Listed below are 9 crystals that contain arsenic with their formation energy, longitudinal speed of sound and transverse speed of sound, as computed with PET-OMat-S+D3(BJ) in UPET.

```
crystal,structure,formation energy (eV/atom),longitudinal speed of sound (km/s),transverse speed of sound (km/s)
CdAsP,I2_12_12_1,-0.01,3.729,2.095
Al3In3Bi3As2P,Cm,-0.02,3.751,2.046
In8As7P,R3,-0.09,3.836,2.055
Ga4In3As7,R3m,-0.21,4.280,2.330
Ga7Sb3As4,R3m,-0.17,4.320,2.454
Al2InSbAs2,I-4m2,-0.19,4.677,2.559
Ga2AsP,Pmn2_1,-0.34,5.294,3.059
Al4AsP3,Amm2,-0.53,7.230,4.033
B3AsP2,Imm2,-0.31,9.341,6.041
```

The table shows a tendency for the longitudinal speed of sound to rise with the transverse speed of sound. CdAsP departs from this tendency: its transverse speed of sound is higher than that of Al3In3Bi3As2P (2.095 km/s against 2.046 km/s), yet its longitudinal speed of sound is lower (3.729 km/s against 3.751 km/s).